Table 1 gives calculated values of formation energy and volume per atom for 11 crystals of space group Pmm2 that contain arsenic. The calculations used PBEsol and were run in VASP. Mean atomic masses are fixed by the composition. They do not depend on the calculations.

```
crystal        mean atomic mass (u)  formation energy (eV/atom)  volume per atom (Å³)
HfNb2MoAs4                     95.0                       -0.69                  17.3
TaNb2MoAs4                     95.3                       -0.59                  16.8
InTlPt10AsP                   169.7                       -0.30                  16.0
Al3BAs2P2                      37.9                       -0.26                  19.2
Co2Pd2BiSbAs2                 101.4                       -0.20                  17.1
AlGa3Sb2As2                    78.7                       -0.19                  25.7
AlIn5Sb2As4                    95.4                       -0.17                  29.3
Al2In2BiSbAs2                  95.5                       -0.11                  29.2
In7BAs8                        88.4                       -0.06                  26.1
Al3BSb2As2                     60.6                        0.02                  23.3
GaSbAsP                        74.3                        0.15                  25.8
```

Crystals with a larger volume per atom tend to have a higher formation energy. One exception concerns AlIn5Sb2As4 and Al3BSb2As2. Of the two, AlIn5Sb2As4 has the larger volume per atom, at 29.3 Å³ compared with 23.3 Å³. Its formation energy of -0.17 eV/atom is nevertheless lower than the 0.02 eV/atom found for Al3BSb2As2. A similar volume per atom does not imply a similar formation energy. HfNb2MoAs4 and Co2Pd2BiSbAs2 have volumes per atom of 17.3 Å³ and 17.1 Å³ but formation energies of -0.69 eV/atom and -0.20 eV/atom. Across the table, the volume per atom is largest for AlIn5Sb2As4 and smallest for InTlPt10AsP. The two values are 29.3 Å³ and 16.0 Å³.

Not every crystal considered here is known to be producible. Calculations of this type cannot decide that question, and some of the crystals exist only in theory.